Calculated values of band gap, density of states near the Fermi level, mean nearest-neighbour distance and work function are given for 7 films that contain tin. All calculations were carried out in SIESTA 5.4.2 at the WC level.

| crystal | crystal structure | film | band gap (eV) | DOS within 0.2 eV of the Fermi level (states/eV per atom) | mean nearest-neighbour distance (Å) | work function (eV) |
|---|---|---|---|---|---|---|
| BaNa2Zn6Sn6(100) | – | 7 Å, Na at the surface | 0.000 | 0.454 | 2.853 | 4.101 |
| Cu3Sn(100) | Pmmn | 6.4 Å | 0.000 | 0.380 | 2.600 | 4.552 |
| PtSn2(111) | fluorite | 3.7 Å | 0.000 | 0.772 | 2.799 | 4.032 |
| Cu2SnTe3(010) | Imm2 | 12.9 Å | 0.000 | 0.103 | 2.584 | 4.443 |
| CuAuSn2(10-10) | P-3m1 | 11.0 Å | 0.000 | 0.471 | 2.657 | 4.252 |
| ZnSnTeC(11-20) | R3m | 5.7 Å | 0.000 | 0.377 | 2.112 | 4.473 |
| Nb3Si3SnAs2(100) | – | 10 Å, Sn at the surface | 0.000 | 0.508 | 2.594 | 4.216 |

The mean nearest-neighbour distances range from 2.112 Å for ZnSnTeC(11-20) to 2.853 Å for BaNa2Zn6Sn6(100). When the crystals are compared in pairs, the one with the larger mean nearest-neighbour distance usually has the smaller work function. A counterexample is Cu3Sn(100), whose mean nearest-neighbour distance (2.600 Å) is larger than that of Cu2SnTe3(010) (2.584 Å) but whose work function (4.552 eV) is larger than the value for Cu2SnTe3(010) (4.443 eV).